# Table of Young's modulus and lattice parameter c for crystals of space group I4_1md that contain oxygen

Below are the Young's modulus and lattice parameter c of 7 crystals of space group I4_1md that contain oxygen. The calculations used PET-OMAD-S as implemented in UPET 0.3.1.

| crystal | Young's modulus (GPa) | c (Å) |
|---|---|---|
| HfSnO4 | 197 | 6.431 |
| WGeO4 | 223 | 6.169 |
| HfGeO4 | 253 | 6.146 |
| GeSnO4 | 241 | 6.100 |
| SnSiO4 | 253 | 5.910 |
| RuSiO4 | 354 | 5.807 |
| SiGeO4 | 394 | 5.567 |

SiGeO4 has the highest Young's modulus in the table, 394 GPa, and HfSnO4 has the lowest Young's modulus, 197 GPa. The lattice parameter c and the Young's modulus tend to move in opposite directions: a larger lattice parameter c usually comes with a lower Young's modulus. HfGeO4 and GeSnO4 run counter to this tendency. The lattice parameter c of HfGeO4 (6.146 Å) exceeds that of GeSnO4 (6.100 Å), whereas the Young's modulus of HfGeO4 (253 GPa) is higher than that of GeSnO4 (241 GPa). Averaged over the 3 crystals that contain silicon, the Young's modulus is 334 GPa. For the rest it is 228 GPa.